This table covers 12 films that contain bismuth. For each one it gives the electron affinity, band gap and ionisation energy. We calculated these with HSE06@PBE, using GPAW. Before these calculations, the structures had been relaxed with a different method, r2SCAN.

| crystal | crystal structure | film | electron affinity (eV) | band gap (eV) | ionisation energy (eV) |
|---|---|---|---|---|---|
| CaZnBiF(100) | P4/nmm | 8.4 Å | 2.37 | 0.551 | 2.92 |
| Li9Bi2Sb(001) | Immm | 7.0 Å | 3.37 | 1.028 | 4.39 |
| BiSI(010) | Pnma | 8.3 Å | 3.71 | 2.930 | 6.64 |
| KBiS2(10-10) | R-3m | 7.2 Å | 4.05 | 1.054 | 5.10 |
| BiPO4(001) | Cmcm | 7.2 Å | 2.64 | 5.535 | 8.17 |
| BiSeI(010) | Pnma | 4.2 Å | 3.79 | 2.851 | 6.64 |
| NaBiF6(001) | Fm-3m | 4.3 Å | 6.06 | 5.593 | 11.66 |
| NaBiS2(11-20) | R-3m | 4.1 Å | 2.38 | 3.101 | 5.48 |
| SrBi2O6(11-20) | P-31m | 5.6 Å | 5.95 | 2.468 | 8.42 |
| Bi2SeO2(101) | I4/mmm | 11.1 Å | 3.00 | 2.146 | 5.14 |
| Ca4Bi2O(100) | I4/mmm | 9.4 Å | 2.62 | 0.650 | 3.27 |
| CdBiS2Br(010) | C2/m | 4.0 Å | 3.66 | 3.318 | 6.97 |

The ionisation energy and the band gap tend to rise together. A crystal with a higher ionisation energy usually has a larger band gap too. SrBi2O6(11-20) does not fit the trend when compared with NaBiS2(11-20). It has the higher ionisation energy of the two (8.42 eV and 5.48 eV). However, its band gap is smaller (2.468 eV and 3.101 eV).